# Volume per atom, maximum zone-centre phonon frequency without LO shift, density and Fermi velocity of crystals that contain rhodium

For 13 crystals that contain rhodium, the following table gives the volume per atom, maximum zone-centre phonon frequency without LO shift, density and Fermi velocity as calculated with PBE in CP2K 2026.2.

```
crystal              volume per atom (Å³)  max. phonon at Γ, no LO shift (cm⁻¹)  density (g/cm³)  mean Fermi velocity (×10⁵ m/s)
PtRh (R-3m)                        14.971                                   219             16.5                           4.121
TaCoRhRu (Pmmm)                    13.935                                   225             13.2                           3.682
PdRh (P4/mmm)                      14.787                                   219             11.8                           3.408
NbRh3 (Cu3Au type)                 14.842                                   210             11.2                           5.052
Al2RhIr (P4/mmm)                   13.642                                   331             10.6                           4.350
Rh2P (antifluorite)                14.355                                   310              9.1                           8.448
TiRh (CsCl type)                   15.092                                   180              8.3                           3.346
Al2RhRu (Heusler)                  13.525                                   334              7.9                           7.633
YRh (CsCl type)                    20.267                                   136              7.9                           4.858
RhTe2 (CdI2 type)                  25.722                                   180              7.7                           5.467
AlRh (WC type)                     14.343                                   348              7.5                           5.028
Al2CuRh (Heusler)                  13.588                                   291              6.7                           8.385
Al3Rh (P4/mmm)                     15.313                                   301              5.0                           7.337
```

Of all the crystals in the table, RhTe2 has the largest volume per atom at 25.722 Å³, while Al2RhRu has the smallest volume per atom at 13.525 Å³. A larger volume per atom mostly goes with a lower maximum zone-centre phonon frequency without LO shift in this table, although the trend is not strict. Al3Rh goes against this: its volume per atom is larger than that of PdRh (15.313 Å³ against 14.787 Å³), yet its maximum zone-centre phonon frequency without LO shift is higher (301 cm⁻¹ against 219 cm⁻¹). AlRh is a further exception. Its volume per atom is larger than that of Al2CuRh (14.343 Å³ against 13.588 Å³), yet its maximum zone-centre phonon frequency without LO shift is higher than that of Al2CuRh (348 cm⁻¹ against 291 cm⁻¹).